The following values of elastic constant C33, elastic constant C11 and minimum optical phonon frequency for 13 crystals of three elements are calculated, not measured. The calculations used PBEsol as implemented in the unnamed code.

| crystal | structure | C33 (GPa) | C11 (GPa) | min. optical phonon at Γ (cm⁻¹) |
|---|---|---|---|---|
| Cu3SbTe4 | I-42m | 73.3 | 75.2 | 49.15 |
| Ga2CdO4 | I-4 | 78.6 | 114.1 | 102.66 |
| Ga3AlAs4 | P-4m2 | 108.8 | 134.8 | 65.65 |
| SrRhGe3 | I4mm | 151.8 | 143.5 | 104.48 |
| ZnCuS2 | P3m1 | 157.8 | 121.0 | 70.96 |
| InCu2Au | P3m1 | 167.9 | 142.8 | 49.61 |
| Ta2CoRu | P4/mmm | 240.5 | 309.8 | -37.37 |
| MgCo3O4 | P4/mmm | 289.7 | 188.7 | -110.02 |
| Al2GeC | P6_3/mmc | 308.9 | 283.9 | 61.43 |
| YSc4N5 | I4/mmm | 405.4 | 401.9 | 92.17 |
| ZrVN | P4/nmm | 444.9 | 398.3 | 175.51 |
| TaRuN | P4/nmm | 473.0 | 562.3 | 73.23 |
| Hf2TiC3 | P-3m1 | 477.1 | 493.3 | 125.64 |

Crystals with a higher elastic constant C33 generally have a higher elastic constant C11 as well, though not without exception. The tendency does not hold for ZnCuS2 and Ga3AlAs4. Although ZnCuS2 has a higher elastic constant C33 (157.8 GPa, against 108.8 GPa for Ga3AlAs4), its elastic constant C11 of 121.0 GPa is lower than the 134.8 GPa of Ga3AlAs4.

Where a phonon frequency is shown with a minus sign, it is imaginary, and the structure cannot be regarded as stable in this form.